### Band gap, ionisation energy, energy above the bulk and layer spacing of sheets that contain tin

This table covers 6 sheets that contain tin. The columns give band gap, ionisation energy, energy above the bulk and layer spacing, calculated with PBE+D3 in CP2K 2026.2.

\begin{tabular}{lrrrrr}
\hline
crystal & form & band gap (eV) & ionisation energy (eV) & energy above the bulk (J/m²) & layer spacing (Å) \\
\hline
ZnSnBr6 & 3 layers & 1.655 & 7.215 & 0.214 & 6.2739 \\
SnS2 & 5 layers & 1.189 & 6.814 & 0.343 & 5.8162 \\
SnSe2 & 4 layers & 0.509 & 6.069 & 0.353 & 6.0692 \\
BaSnF4 & 2 layers & 3.538 & 5.595 & 0.212 & 10.8173 \\
SnO & 2 layers & 1.170 & 4.540 & 0.438 & 4.8842 \\
ZnSn2O3 & 2 layers & 1.218 & 4.227 & 0.172 & 4.1039 \\
\hline
\end{tabular}

The band gap is largest for BaSnF4 (3.538 eV) and smallest for SnSe2 (0.509 eV). A larger band gap mostly goes with a lower energy above the bulk. Compare ZnSnBr6 and ZnSn2O3. For ZnSnBr6, the band gap is 1.655 eV, for ZnSn2O3 it is 1.218 eV. So the band gap of ZnSnBr6 is larger. But the energy above the bulk of ZnSnBr6, 0.214 J/m², is higher than that of ZnSn2O3, 0.172 J/m².